# Table of maximum atomic spin moments for crystals that contain cobalt

This table contains calculated maximum atomic spin moments for 13 crystals that contain cobalt. Method: AM05. Code: VASP. Before the calculations reported here, each structure was relaxed using PBE. The mean atomic mass is fixed by the formula and does not depend on the calculations.

| crystal | structure | mean atomic mass (u) | max. spin moment of an atom (μB) |
|---|---|---|---|
| Fe5CoRh4 | P4/m | 75 | 3.152 |
| MnFe2Co2Ni | P4/mmm | 57 | 3.138 |
| Fe2CoPd | P4/mmm | 69 | 2.862 |
| Fe2Co6Ni6PdPt | I4mm | 70 | 2.760 |
| CoNi3O4 | Cmmm | 37 | 2.459 |
| Co2Ni6Pd3Pt | Pmm2 | 82 | 1.939 |
| Sr2Cd5Co5 | P-6m2 | 86 | 1.615 |
| CaCoAgAs2 | I-4m2 | 71 | 1.111 |
| VCo2Sn | Heusler | 72 | 1.034 |
| AlInCo2Cu2 | P-6m2 | 64 | 1.024 |
| Co3N | P6_322 | 48 | 0.976 |
| BaCo2As2 | I4/mmm | 81 | 0.484 |
| CoGe2 | CdI2 type | 68 | 0.000 |

Extremes of maximum atomic spin moment: maximum 3.152 μB (Fe5CoRh4), minimum 0.000 μB (CoGe2). No clear relation between maximum atomic spin moment and mean atomic mass appears in this table.